The following table gives the maximum gap near the Fermi level and distance to the site's neighbours of 18 point defects in crystals that contain silicon, as calculated with r2SCAN in the unnamed plane-wave code.

```
crystal,crystal structure,defect,max. gap near the Fermi level (eV),mean distance to neighbours (Å)
SiGeSnN4,P2_1/m,16.7% B,1.686,1.61
SiGeO4,C2,12.5% Al,4.429,1.73
HfSiO4,I4_1/amd,"Zn-doped, cell of 48 atoms",5.563,1.82
Si2N2O,Cmc2_1,"Co-doped, cell of 40 atoms",3.211,1.83
Si5GeN8,I-4,20% Al,3.531,1.85
SiN2,Pa-3,"B-doped, cell of 48 atoms",5.406,1.86
Ca2SiO4,I4/mmm,"Ga-doped, cell of 35 atoms",5.007,1.93
Si3GeO8,C2/m,12.5% F,2.644,1.96
Si4SnC5,R3m,"Ge-doped, cell of 70 atoms",1.382,1.99
SiO2,rutile,"Pb-doped, cell of 48 atoms",4.110,2.04
Mg2SiO4,spinel,"As-doped, cell of 28 atoms",1.179,2.15
SiGe5AsP5,–,"6.67% S, sheet",1.548,2.33
SiGe,P-6m2,"6.25% Al, +0.8% biaxial strain in the (0001) plane",0.497,2.45
SiGe4,R-3m,"Al-doped, cell of 70 atoms",0.612,2.46
Si4GeSnC4,I-4,"Bi-doped, cell of 40 atoms",0.971,2.49
CdSiP2,I-42d,"Se-doped, cell of 32 atoms",0.680,2.51
Si15Ge,Cm,"In-doped, cell of 48 atoms",0.425,2.57
RuSi,P2_13,"Fe-doped, cell of 64 atoms",0.267,2.65
```

Of the crystals in the table, Fe-doped RuSi had the largest distance to the site's neighbours, at 2.65 Å, and SiGeSnN4 with 16.7% B the smallest, at 1.61 Å. Crystals with a larger distance to the site's neighbours generally had a smaller maximum gap near the Fermi level. This did not hold for Ga-doped Ca2SiO4 and SiGeSnN4 with 16.7% B. The distance to the site's neighbours of Ga-doped Ca2SiO4, 1.93 Å, exceeded that of SiGeSnN4 with 16.7% B, 1.61 Å, but the maximum gap near the Fermi level of Ga-doped Ca2SiO4 was larger, at 5.007 eV against 1.686 eV. A mean distance to the site's neighbours of 1.79 Å was found for the 4 crystals that contain nitrogen, and one of 2.22 Å for the rest. A similar distance to the site's neighbours did not imply a similar maximum gap near the Fermi level: Ga-doped Ca2SiO4 and Si3GeO8 with 12.5% F, with 1.93 Å and 1.96 Å, had a maximum gap near the Fermi level of 5.007 eV and 2.644 eV respectively.